For 10 crystals that contain cadmium, the bulk modulus, Poisson's ratio and mean nearest-neighbour distance were calculated in VASP 6.6.1 with PBEsol, and the table collects the results.

| crystal | structure | bulk modulus (GPa) | Poisson's ratio | mean nearest-neighbour distance (Å) |
|---|---|---|---|---|
| LiAlCd2Te4 | I-42m | 34.61 | 0.33 | 2.69 |
| CdSnPbCl6 | P312 | 38.30 | 0.38 | 2.69 |
| Cd3HgTeSe3 | P3m1 | 48.67 | 0.37 | 2.67 |
| Cd2TeS | P-4m2 | 50.07 | 0.36 | 2.62 |
| Mg4CdSe3S2 | I-4m2 | 52.65 | 0.36 | 2.51 |
| MgZn2CdSe4 | Pm | 56.16 | 0.34 | 2.48 |
| CdS | zinc blende | 61.48 | 0.37 | 2.53 |
| CdCuAgSiSe4 | I-4 | 63.95 | 0.36 | 2.40 |
| MgZnCd2O4 | P-4m2 | 117.79 | 0.39 | 2.04 |
| ZnCdO2 | I4_1/amd | 160.32 | 0.35 | 2.10 |

The lowest bulk modulus in the table belonged to LiAlCd2Te4 (34.61 GPa), the highest to ZnCdO2 (160.32 GPa). Crystals with a higher bulk modulus mostly had a smaller mean nearest-neighbour distance. One exception was CdS: its bulk modulus was higher than that of Mg4CdSe3S2 (61.48 GPa against 52.65 GPa), yet its mean nearest-neighbour distance was larger (2.53 Å against 2.51 Å). The mean bulk modulus was 111.42 GPa for the 3 crystals that contain zinc, against 49.96 GPa for the rest.